Table of density and mean nearest-neighbour distance for crystals that contain tantalum

The table lists density and mean nearest-neighbour distance for 7 crystals that contain tantalum, calculated with PBE in CP2K 2026.2. The mean atomic mass follows from the chemical formula and is therefore not an output of the calculations.

```
crystal     structure  density (g/cm³)  mean atomic mass (u)  mean nearest-neighbour distance (Å)
Ta2NbSb          Ama2           12.839                   144                               2.7258
Ta3As5           Pmmm           11.035                   115                               2.7404
TaNb2Sb          Ama2           10.868                   122                               2.7265
Ta2As3P            Cm            9.600                   103                               2.5960
TaMo3As4        P-6m2            9.533                    96                               2.5783
SrTa2PbO6      P4/mmm            9.335                    75                               2.1896
TaNbW2S2O6         Cm            8.330                    67                               2.0608
```

Of all entries, Ta2NbSb has the highest density, 12.839 g/cm³, and TaNbW2S2O6 the lowest, 8.330 g/cm³. Crystals with a higher density mostly have a higher mean atomic mass as well.

Ta3As5 and TaNb2Sb deviate from this tendency. Ta3As5 has the higher density of the two (11.035 g/cm³ against 10.868 g/cm³), yet its mean atomic mass is lower than that of TaNb2Sb (115 u against 122 u). The density follows from two quantities: mean atomic mass and volume per atom. Dividing the first, in u, by the second, in Å³, and multiplying by 1.6605 yields the density in g/cm³.